Survey of crystals that contain lanthanum with respect to mean nearest-neighbour distance, Debye temperature and shear modulus

This section reports calculated mean nearest-neighbour distance, Debye temperature and shear modulus for 8 crystals that contain lanthanum. All values were obtained with MACE-MPA-0 as implemented in MACE 0.3.16.

```
crystal      structure  mean nearest-neighbour distance (Å)  elastic Debye temperature (K)  shear modulus (GPa)
LiLaRu2O6         Imm2                               2.0551                          389.5                43.80
La4Hf3TiO14       R-3m                               2.1291                          473.6                86.80
La2TaN3O          Immm                               2.1452                          430.5                83.49
La2GaInNi8       P-6m2                               2.5366                          318.9                47.09
La8Sn5Pb           I-4                               3.2699                          190.3                23.34
LaBi         rock salt                               3.3377                          198.6                31.35
LaSnPb2         P4/mmm                               3.4607                          159.9                20.73
LaPbBi2         P4/mmm                               3.4979                           94.9                 7.91
```

The shear modulus ranges from 7.91 GPa for LaPbBi2 to 86.80 GPa for La4Hf3TiO14. There is a general tendency for the Debye temperature to be higher in crystals with a higher shear modulus. Not every pair follows the trend, however. La2GaInNi8 has a higher shear modulus than LiLaRu2O6, with 47.09 GPa compared with 43.80 GPa, but its Debye temperature of 318.9 K is lower than the 389.5 K of LiLaRu2O6. The mean shear modulus is 71.36 GPa for the 3 crystals that contain oxygen and 26.08 GPa for all other crystals in the table.